## A table of density of states near the Fermi level, surface energy and work function for films with (111) faces

The table lists the density of states near the Fermi level, surface energy and work function of 7 films with (111) faces, which I calculated with PBEsol in ABINIT.

```
crystal     crystal structure    film  DOS within 0.2 eV of the Fermi level (states/eV per atom)  surface energy (J/m²)  work function (eV)
Rh(111)                   fcc   4.4 Å                                                       1.84                   2.43                 5.3
Au(111)                   bcc  17.8 Å                                                       0.31                   1.23                 5.1
Ta3Cu(111)         Cu3Au type   4.6 Å                                                       1.37                   2.54                 4.6
Al2Pt(111)       antifluorite  10.2 Å                                                       0.38                   1.31                 4.3
W(111)                    bcc   6.4 Å                                                       0.93                   4.05                 4.2
Al(111)                   fcc  11.7 Å                                                       0.48                   1.00                 4.2
Sc3Al(111)         Cu3Au type  12.6 Å                                                       1.53                   1.40                 3.8
```

Of all entries, Rh(111) shows the largest work function, at 5.3 eV, while the smallest work function belongs to Sc3Al(111), at 3.8 eV. The surface energy and the work function do not appear to be related in any clear way here. Split by whether they contain aluminium, the crystals give mean work functions of 4.1 eV (the 3 that do) and 4.8 eV (the rest).